The table lists the distance to the site's neighbours, density of states near the Fermi level and change in volume per atom of 10 point defects in crystals that contain germanium, calculated with r2SCAN in the unnamed code.

```
crystal      crystal structure                                              defect  mean distance to neighbours (Å)  DOS within 0.4 eV of the Fermi level (states/eV per atom)  change in volume (%)
Cu2GeS3                   Imm2                           N-doped, cell of 30 atoms                            1.901                                                        0.2                -2.960
Co2Ni2Si7Ge               Fmm2                          Cu-doped, cell of 24 atoms                            2.411                                                        0.3                 0.477
Ni8Ge                   I4/mmm                          Cu-doped, cell of 27 atoms                            2.486                                                        1.0                 0.318
PdPtGe                      Pm                          Si-doped, cell of 27 atoms                            2.571                                                        0.2                -0.501
ThNi2Ge2                I4/mmm  5.56% Sb, +0.75% biaxial strain in the (001) plane                            2.592                                                        0.6                 0.787
SiGe3Sn2                  P3m1                                            5.56% In                            2.592                                                        0.1                -0.143
BaPdSiGe2                 I4mm                          As-doped, cell of 25 atoms                            2.622                                                        0.3                 0.077
ZrTiSiGe                    Pm                                            12.5% Al                            2.729                                                        0.4                 0.666
MnAlGe                  P4/nmm                          Sn-doped, cell of 24 atoms                            2.736                                                        0.4                 2.639
Pt2SiGe                     Pm                                            12.5% Sb                            2.786                                                        0.3                 1.782
```

- Sn-doped MnAlGe shows the largest change in volume per atom, 2.639 %. At the other end, N-doped Cu2GeS3 has the smallest change in volume per atom, -2.960 %.
- On the whole, the change in volume per atom and the distance to the site's neighbours rise together, with a larger change in volume per atom mostly matching a larger distance to the site's neighbours.
- The tendency does not hold for Cu-doped Co2Ni2Si7Ge and SiGe3Sn2 with 5.56% In. Although Cu-doped Co2Ni2Si7Ge has a larger change in volume per atom, 0.477 % compared with -0.143 %, its distance to the site's neighbours of 2.411 Å is smaller than the 2.592 Å of SiGe3Sn2 with 5.56% In.